### Density of states near the Fermi level, change in volume per atom and distance to the site's neighbours of arsenic-doped crystals

Below are 9 arsenic-doped crystals with their density of states near the Fermi level, change in volume per atom and distance to the site's neighbours, all computed with PBEsol using the unnamed plane-wave code.

| crystal | crystal structure | defect | DOS within 0.4 eV of the Fermi level (states/eV per atom) | change in volume (%) | mean distance to neighbours (Å) |
|---|---|---|---|---|---|
| ZrTiSi2Ge2 | C2 | As-doped, cell of 36 atoms | 0.33 | 0.38 | 2.9630 |
| TaAl3 | I4/mmm | As-doped, cell of 36 atoms | 0.27 | 0.16 | 2.8308 |
| Ti8Si7Ge | Pmmm | As-doped, cell of 32 atoms | 0.59 | 1.24 | 2.7674 |
| TiSi2 | Fddd | As-doped, cell of 36 atoms | 0.35 | 0.40 | 2.6820 |
| PdSe2 | Pa-3 | As-doped, cell of 24 atoms | 0.55 | −0.36 | 2.5062 |
| Si3Ge2C | Cm | As-doped, cell of 36 atoms | 0.11 | 4.12 | 2.4082 |
| Si5Ge3C2 | Cm | As-doped, cell of 30 atoms | 0.14 | −0.27 | 2.3541 |
| Co3NiSi8 | C2/m | As-doped, cell of 36 atoms | 0.25 | 0.74 | 2.3190 |
| CsTe2O6 | R-3m | As-doped, cell of 36 atoms | 0.08 | −3.62 | 1.8851 |

Here the change in volume per atom gives no clear indication of the distance to the site's neighbours. Averaged over the 6 crystals that contain silicon, the change in volume per atom is 1.10 %, against −1.27 % for the rest. The change in volume per atom is largest for As-doped Si3Ge2C (4.12 %) and smallest for As-doped CsTe2O6 (−3.62 %).